Listed below are 12 films that contain selenium. For each, the minimum direct gap and electron affinity were calculated with r2SCAN, using VASP 6.6.1. Before these calculations, all structures were relaxed with PBEsol.

| crystal | crystal structure | film | minimum direct gap (eV) | electron affinity (eV) |
|---|---|---|---|---|
| ZnCd4Se2S3(100) | Imm2 | 4.1 Å | 2.56 | 3.591 |
| Mg2SeS(11-20) | R-3m | 7.5 Å | 2.09 | 3.280 |
| GaAgSe2(110) | I-42d | 8.4 Å | 1.77 | 4.143 |
| MgHgTeSe(11-20) | R3m | 11.1 Å | 1.32 | 4.259 |
| Sn2SeS(100) | Pmn2_1 | 4.1 Å | 1.27 | 3.925 |
| Hf3Se2O4(100) | – | 8 Å, Se at the surface | 1.15 | 4.815 |
| Te2Se(100) | C2 | 7.2 Å | 1.00 | 4.007 |
| Ga2HgSe2(010) | C2/m | 7.5 Å | 0.99 | 3.875 |
| TeSe5(100) | C2 | 15.8 Å | 0.73 | 5.178 |
| Hf5Se2O8(100) | – | 12 Å, Se at the surface | 0.70 | 4.934 |
| HfPt2TeSe5(010) | Cm | 3.8 Å | 0.63 | 4.995 |
| PdPtSe4(010) | P2_1/c | 11.8 Å | 0.52 | 4.455 |

As a rule, a larger minimum direct gap comes with a smaller electron affinity. The trend is clear but not strict. MgHgTeSe(11-20) and Ga2HgSe2(010) go against this tendency. MgHgTeSe(11-20) has the larger minimum direct gap of the two (1.32 eV against 0.99 eV). Yet its electron affinity is larger (4.259 eV against 3.875 eV). The 3 crystals that contain sulfur have a mean minimum direct gap of 1.97 eV. The other crystals have a mean of 0.98 eV. The minimum direct gap ranges from 0.52 eV for PdPtSe4(010) to 2.56 eV for ZnCd4Se2S3(100).